## Table of mean nearest-neighbour distance and elastic constant C11 for crystals that contain zinc

Each of the 12 crystals that contain zinc in the table was calculated with PET-OMAD-S in UPET, and the columns give the mean nearest-neighbour distance and elastic constant C11 that came out.

```
crystal     structure  mean nearest-neighbour distance (Å)  C11 (GPa)
MgZnSi2O6          R3                                1.818      423.3
Hf2ZnCuSi4      P-4m2                                2.562      226.1
Zn2CdS3          P3m1                                2.348      108.0
Zn4CdSeS4         R3m                                2.355      105.5
Zn7CdTe2S6       P3m1                                2.366      100.7
TiZnCu2S4       I-42m                                2.274      100.7
Zn4InAs3       P4/mmm                                2.625      100.1
Zn3In2           R-3m                                2.676       98.5
ZnSe2            Pa-3                                2.458       93.0
ZnCd2SeS2        P3m1                                2.442       86.8
ZnHg2Te3        I-4m2                                2.733       66.2
Zn2PI           P-6m2                                2.617       51.0
```

Sorted from the highest elastic constant C11 to the lowest elastic constant C11, the list starts with MgZnSi2O6 at 423.3 GPa and ends with Zn2PI at 51.0 GPa. Crystals with a higher elastic constant C11 tend to have a smaller mean nearest-neighbour distance, though this is not a strict rule. The tendency does not hold for Hf2ZnCuSi4 and TiZnCu2S4. The elastic constant C11 of Hf2ZnCuSi4 is higher, 226.1 GPa compared with 100.7 GPa, but its mean nearest-neighbour distance, 2.562 Å, is larger than that of TiZnCu2S4, 2.274 Å. Zn4InAs3 and ZnCd2SeS2 do not follow the tendency either. With 100.1 GPa for Zn4InAs3 and 86.8 GPa for ZnCd2SeS2, the elastic constant C11 is higher for Zn4InAs3, while the mean nearest-neighbour distance is larger for Zn4InAs3, at 2.625 Å against 2.442 Å.